Crystals that contain nitrogen and their computed density of states near the Fermi level and Fermi velocity

The values of density of states near the Fermi level and Fermi velocity below were calculated, not measured. They cover 7 crystals that contain nitrogen and were obtained with r2SCAN+rVV10 in VASP 6.6.1. The crystal structures were relaxed beforehand with PBE. The formula of each crystal fixes its mean atomic mass. The calculations play no part in it.

| crystal | structure | DOS within 0.2 eV of the Fermi level (states/eV per atom) | mean Fermi velocity (×10⁵ m/s) | mean atomic mass (u) |
|---|---|---|---|---|
| Ti2CN | R-3m | 0.3 | 6.22 | 30.4 |
| WMoN2 | Imm2 | 0.5 | 5.96 | 77.0 |
| GaInAsN | Pmm2 | 0.2 | 5.15 | 68.4 |
| TaN | NiAs type | 0.2 | 5.01 | 97.5 |
| FeN | NiAs type | 0.5 | 4.26 | 34.9 |
| Ti2CN | P-3m1 | 0.4 | 4.18 | 30.4 |
| HfMoN2 | P-3m1 | 0.3 | 3.78 | 75.6 |

Knowing the Fermi velocity of a crystal here says little about its density of states near the Fermi level.